For this report I calculated the density and volume per atom of 16 crystals of space group I-4m2, using LDA in CP2K, and the results are gathered in the table below. The mean atomic mass is fixed by the formula, so it is not one of the calculated results.

```
crystal      mean atomic mass (u)  density (g/cm³)  volume per atom (Å³)
GePb                          140              9.8                 23.82
Hg5Te4Se                      159              8.1                 32.72
InSb                          118              7.5                 26.28
GaIn2Bi3                      154              7.4                 34.54
GaIn2N3                        57              6.8                 13.83
GeSb2Se4                       90              6.0                 25.03
GaIn2Sb3                      111              5.8                 31.71
Ga2InSb2As                     95              5.7                 27.75
GaIn2As3                       87              5.6                 25.78
In2CuPSe2                      80              5.5                 24.08
Sc2GeTe2Se2                    82              5.5                 24.98
ZnCd2S3                        64              4.8                 22.36
Sc2InN3                        41              4.8                 14.29
GaIn2P3                        65              4.7                 23.09
AlGaPN                         35              4.7                 12.64
YInMoGeS8                      52              3.7                 23.23
```

There is a general tendency for the density to be higher where the mean atomic mass is higher. One exception concerns GaIn2As3 and GaIn2N3. The mean atomic mass is higher for GaIn2As3 (87 u) than for GaIn2N3 (57 u), while the density of GaIn2As3, at 5.6 g/cm³, is lower than that of GaIn2N3, at 6.8 g/cm³. GaIn2As3 has heavier atoms than GaIn2N3, yet it is the less dense crystal. This is because density equals the mean atomic mass divided by the volume per atom, and each atom in GaIn2As3 occupies more room (25.78 Å³ against 13.83 Å³). The density ranges from 3.7 g/cm³ for YInMoGeS8 up to 9.8 g/cm³ for GePb.